The table gives the defect formation energy and density of states near the Fermi level of 7 point defects in crystals that contain selenium, all of which I computed at the r2SCAN+rVV10 level using VASP 6.6.1.

| crystal | crystal structure | defect | defect formation energy (eV) | DOS within 0.4 eV of the Fermi level (states/eV per atom) |
|---|---|---|---|---|
| NbWSe4 | P-6m2 | W vacancy, cell of 23 atoms | 4.761 | 0.67 |
| TiMo3Se4S4 | Pmm2 | Se vacancy (next to 1 Mo and 2 Ti), cell of 23 atoms | 1.793 | 0.17 |
| TaWSe2S2 | P3m1 | Ta vacancy, cell of 23 atoms | 4.516 | 0.25 |
| W2Mo2Te7Se | Pm | W vacancy (next to 2 Se, 4 Te and 2 W), cell of 23 atoms | 2.197 | 0.43 |
| PdSe2 | Pa-3 | Se vacancy, cell of 23 atoms | 1.171 | 0.57 |
| VCrP2Se8 | C2 | Cr-on-P antisite, cell of 36 atoms | -0.481 | 0.21 |
| ZrMoSe4 | P-6m2 | O interstitial, cell of 25 atoms | -2.572 | 0.10 |

Crystals with a higher density of states near the Fermi level tend to have a higher defect formation energy as well. An exception: the Se vacancy in PdSe2 has a higher density of states near the Fermi level than the Ta vacancy in TaWSe2S2 (0.57 states/eV per atom against 0.25 states/eV per atom), yet its defect formation energy of 1.171 eV is lower than the 4.516 eV of the Ta vacancy in TaWSe2S2.

Defect energies are given for neutral defects, with atoms exchanged with the pure elements.